Calculations with PBE+U in VASP were carried out for 15 crystals of space group I-43m that contain oxygen. The table gives the resulting lattice parameter a, net spin moment per atom and band gap on the k-point mesh. Gaps under 0.1 eV are given as zero. Unlike the other columns, the mean atomic mass is not obtained from the calculations but from the composition.

```
crystal     a (Å)  mean atomic mass (u)  net moment per atom (μB)  gap on the k-point mesh (eV)
VAg3O3      10.57                 60.36                      0.00                           1.9
Ga4Ni3O6F6   8.18                 35.00                      0.10                           0.2
Ni3As4O6F6   8.04                 36.09                      0.10                           3.3
Co3As4O6F6   8.13                 36.13                      0.16                           2.4
Co3Sb4O6F6   8.29                 45.99                      0.16                           2.4
Mn3P4O6F6    8.33                 26.25                      0.26                           1.8
Mn3Bi4O6F6   8.65                 63.72                      0.26                           1.2
Mn3As4O6F6   8.43                 35.50                      0.26                           1.5
Mn4Co3O6F6   8.12                 31.92                      0.37                           0.0
Ba4NbV6O16  10.31                 44.59                      0.41                           0.0
Mn3Pd4O6F6   8.37                 42.13                      0.41                           0.0
Sr4V6WO16   10.18                 40.59                      0.44                           1.1
Cr4Cd3O6F6   8.86                 39.75                      0.63                           2.1
Mg3Cr4O6F6   8.10                 25.84                      0.63                           2.2
Cr6Cd4O13    9.10                 42.16                      0.78                           0.0
```

There is a general tendency for the lattice parameter a to be larger in crystals whose mean atomic mass is higher. The tendency does not hold for Co3Sb4O6F6 and Cr4Cd3O6F6. Although the mean atomic mass of Co3Sb4O6F6 is higher (45.99 u, compared with 39.75 u), its lattice parameter a of 8.29 Å is smaller than the 8.86 Å of Cr4Cd3O6F6.